### Mean nearest-neighbour distances of crystals that contain lanthanum

For 9 crystals that contain lanthanum the table gives mean nearest-neighbour distances. The numbers were calculated with PET-MAD-S 1.6, run in UPET 0.3.1. Unlike the other columns, the mean atomic mass is fixed by the formula rather than calculated.

| crystal | structure | mean nearest-neighbour distance (Å) | mean atomic mass (u) |
|---|---|---|---|
| SrLaGaO4 | I4mm | 2.1139 | 51 |
| SrLa4HgSe8 | I-4 | 2.9747 | 105 |
| La4H2N3F | P2/m | 2.4439 | 62 |
| LaAlO3 | I4/mcm | 2.0309 | 43 |
| LaBi | CsCl type | 3.5148 | 174 |
| LaAlSe3 | R-3c | 2.6206 | 81 |
| LaTe | rock salt | 3.2252 | 133 |
| LaZnSbO | P4/nmm | 2.5581 | 86 |
| La2C3 | I-43d | 1.8726 | 63 |

On the whole, the crystals with a higher mean atomic mass are also the ones with a larger mean nearest-neighbour distance. The trend fails for La2C3 and SrLaGaO4. La2C3 leads in mean atomic mass, 63 u to 51 u, and yet its mean nearest-neighbour distance of 1.8726 Å is smaller than the 2.1139 Å of SrLaGaO4.

These results do not settle whether every crystal here can be made. Some of them are only known on paper.